## Crystals of space group I4/mmm: volume per atom, density of states near the Fermi level and density

The table gives calculated values of the volume per atom, density of states near the Fermi level and density for 14 crystals of space group I4/mmm. The calculations were done in the unnamed plane-wave code with PBEsol. The column with the mean atomic mass follows from the formula alone and is not a calculated result.

| crystal | volume per atom (Å³) | mean atomic mass (u) | DOS within 0.2 eV of the Fermi level (states/eV per atom) | density (g/cm³) |
|---|---|---|---|---|
| Zr4Bi4C | 31.5 | 134.76 | 0.99 | 7.11 |
| SrAg2Ge2 | 20.8 | 89.72 | 0.30 | 7.15 |
| LaPd2As2 | 19.0 | 100.32 | 0.32 | 8.77 |
| Ag3Au | 16.7 | 130.15 | 0.27 | 12.93 |
| LiAu8 | 16.5 | 175.86 | 0.27 | 17.66 |
| Nb2Mo3 | 16.1 | 94.73 | 0.54 | 9.77 |
| Ti2TaW5 | 15.8 | 149.49 | 1.03 | 15.74 |
| V3Cu2 | 12.3 | 55.98 | 0.73 | 7.54 |
| Cu3Ge | 12.2 | 65.82 | 0.26 | 8.94 |
| Nb2Si2C3 | 11.2 | 39.72 | 0.49 | 5.90 |
| ZrHf2TiN4 | 11.1 | 69.01 | 0.36 | 10.37 |
| HfNb2N3 | 10.9 | 67.72 | 0.41 | 10.34 |
| HfV3N4 | 9.3 | 48.42 | 0.83 | 8.64 |
| Ti2VCN2 | 9.1 | 31.12 | 0.40 | 5.65 |

When the crystals are compared, those with a higher density usually also show a higher mean atomic mass, though there may be exceptions. An exception is HfNb2N3: its density is higher than that of Zr4Bi4C (10.34 g/cm³ against 7.11 g/cm³), yet its mean atomic mass is lower (67.72 u against 134.76 u). Each atom in Zr4Bi4C occupies 31.5 Å³, while in HfNb2N3 it occupies 10.9 Å³. Since density is the mean atomic mass over the volume per atom, this extra space makes Zr4Bi4C less dense than HfNb2N3, even though its atoms are heavier. Of the crystals in the table, LiAu8 has the highest density, at 17.66 g/cm³, and Ti2VCN2 has the lowest density, at 5.65 g/cm³. If the table is split, the 3 crystals that contain carbon give a mean density of 6.22 g/cm³, and the remaining crystals give 10.71 g/cm³.